Results for crystals of three elements: cohesive energies

Listed here are the cohesive energies of 6 crystals of three elements, as obtained from Hartree-Fock calculations run in VASP 6.6.1. The crystal structures had been relaxed with r2SCAN+rVV10 before these calculations. One column, the mean atomic mass, comes from the formula rather than from the calculations.

| crystal | cohesive energy (eV/atom) | mean atomic mass (u) |
|---|---|---|
| SrPbO2 (P4mm) | 2.383 | 82 |
| AlSiS (R-3m) | 2.958 | 29 |
| B3PN2 (Cmcm) | 3.979 | 15 |
| AlSiTe (R-3m) | 2.371 | 61 |
| MgBeC4 (Cmmm) | 3.764 | 14 |
| Mg3BeC8 (Immm) | 3.651 | 15 |

In most cases, the crystals with a higher cohesive energy are those with a lower mean atomic mass. Compare SrPbO2 with AlSiTe. The cohesive energy of SrPbO2 is higher (2.383 eV/atom against 2.371 eV/atom), while its mean atomic mass is higher (82 u against 61 u), contrary to the tendency. Of the crystals in the table, B3PN2 has the highest cohesive energy (3.979 eV/atom) and AlSiTe the lowest (2.371 eV/atom).